For 9 films that contain barium, the table shows the minimum direct gap and ionisation energy. These were obtained from r2SCAN calculations in VASP. The geometry of each crystal was relaxed beforehand, using PBEsol.

```
crystal         crystal structure                    film  minimum direct gap (eV)  ionisation energy (eV)
BaLiBi(11-20)               P-6m2                  12.1 Å                     0.32                   2.989
BaSeO3(100)                P2_1/m                   8.9 Å                     4.40                   5.205
Ba2AgSb(110)              Heusler                  11.6 Å                     0.54                   2.833
BaAl2Te4(100)                I422                  16.9 Å                     2.07                   5.634
BaSrTiO4(100)                I4mm                   9.8 Å                     2.40                   3.889
BaHCl(100)                      –  9 Å, Ba at the surface                     4.09                   5.016
BaTe(110)               rock salt                  19.7 Å                     1.59                   4.084
Ba3ICl5(10-10)                  –  14 Å, I at the surface                     4.04                   6.671
BaSrCl4(101)               P4/mmm                   4.1 Å                     5.75                   7.334
```

The minimum direct gap of BaSrCl4(101) is 5.75 eV, the largest in the table. The minimum direct gap of BaLiBi(11-20) is 0.32 eV, the smallest. As a tendency, the ionisation energy is higher in crystals whose minimum direct gap is larger. This does not hold for every pair.

BaSeO3(100) and Ba3ICl5(10-10) go against this tendency. The minimum direct gap of BaSeO3(100) is larger, 4.40 eV against 4.04 eV. Yet its ionisation energy is lower, 5.205 eV against 6.671 eV. The tendency also fails for BaHCl(100) and BaAl2Te4(100). Of the two, BaHCl(100) has the larger minimum direct gap, 4.09 eV against 2.07 eV. Even so, its ionisation energy of 5.016 eV is lower than the value of 5.634 eV for BaAl2Te4(100). The minimum direct gap averages 4.63 eV over the 3 crystals that contain chlorine. Over the rest it averages 1.89 eV.